### Table of density and volume per atom for crystals of space group Pmm2 that contain tin

Listed here are 7 crystals of space group Pmm2 that contain tin together with their density and volume per atom, which were obtained from PBEsol calculations in Quantum ESPRESSO. The column of mean atomic masses is derived from the formulas rather than computed.

| crystal | mean atomic mass (u) | density (g/cm³) | volume per atom (Å³) |
|---|---|---|---|
| AgAu2Sn | 155.1 | 14.1 | 18.3 |
| Si2Sn3Pb3 | 129.2 | 6.5 | 32.8 |
| Cu3Au3Sn2 | 127.4 | 12.8 | 16.6 |
| SiGe2Sn | 73.0 | 4.9 | 24.8 |
| Ba2TiSnO6 | 53.7 | 6.6 | 13.4 |
| Sr2TiSnO6 | 43.8 | 5.7 | 12.7 |
| Ca2TiSnO6 | 34.3 | 4.5 | 12.6 |

With 32.8 Å³, Si2Sn3Pb3 shows the largest volume per atom in the table, while the smallest volume per atom, 12.6 Å³, belongs to Ca2TiSnO6. In most cases, a higher mean atomic mass goes together with a larger volume per atom. One deviation concerns AgAu2Sn and Si2Sn3Pb3, where the mean atomic mass is higher for AgAu2Sn (155.1 u, compared with 129.2 u for Si2Sn3Pb3) but the volume per atom of AgAu2Sn (18.3 Å³) is smaller than that of Si2Sn3Pb3 (32.8 Å³). Splitting the table into the 3 crystals that contain oxygen and the rest gives mean values of volume per atom of 12.9 Å³ and 23.1 Å³, respectively.